**Density, elastic constant C44 and lattice parameter a of crystals of space group I-42m from calculation**

For 16 crystals of space group I-42m, the density, elastic constant C44 and lattice parameter a listed here were calculated with PET-MAD-S 1.6+D3(BJ), using UPET 0.3.1.

\begin{tabular}{lrrr}
\hline
crystal & density (g/cm³) & C44 (GPa) & a (Å) \\
\hline
Al2GaBN4 & 4.279 & 208.78 & 4.224 \\
Be2GaCuS4 & 3.585 & 65.61 & 5.053 \\
Zn2GaCuS4 & 4.332 & 46.28 & 5.335 \\
Cu2HgSiS4 & 5.329 & 36.65 & 5.438 \\
CdCu2SiSe4 & 5.503 & 33.84 & 5.712 \\
GaCd2CuS4 & 4.704 & 30.15 & 5.530 \\
Li2GaInS4 & 3.269 & 26.61 & 5.412 \\
AlCd2AgS4 & 4.432 & 25.21 & 5.799 \\
GaCd2AgS4 & 4.784 & 23.80 & 5.815 \\
AlCd2AgSe4 & 5.359 & 22.75 & 6.043 \\
Cu2AgPSe4 & 5.659 & 22.03 & 5.759 \\
CdAg2SiTe4 & 5.801 & 21.16 & 6.253 \\
AlCd2AgTe4 & 5.599 & 19.54 & 6.422 \\
AlAgHg2Te4 & 6.690 & 18.75 & 6.445 \\
CdAg2SnTe4 & 5.952 & 15.27 & 6.404 \\
Li2AgPSe4 & 4.317 & 14.78 & 5.831 \\
\hline
\end{tabular}

A higher density is, for the most part, accompanied by a larger lattice parameter a. One exception is Cu2HgSiS4: its density is higher than that of Li2AgPSe4 (5.329 g/cm³ against 4.317 g/cm³), yet its lattice parameter a, 5.438 Å, is smaller than that of Li2AgPSe4, 5.831 Å.

CdCu2SiSe4 and GaCd2AgS4 likewise run against the tendency, since CdCu2SiSe4 combines a higher density (5.503 g/cm³ versus 4.784 g/cm³ for GaCd2AgS4) with a lattice parameter a of 5.712 Å, which is smaller than the 5.815 Å found for GaCd2AgS4. Averaged over the 4 crystals that contain tellurium, the density comes to 6.011 g/cm³, while the others average 4.629 g/cm³.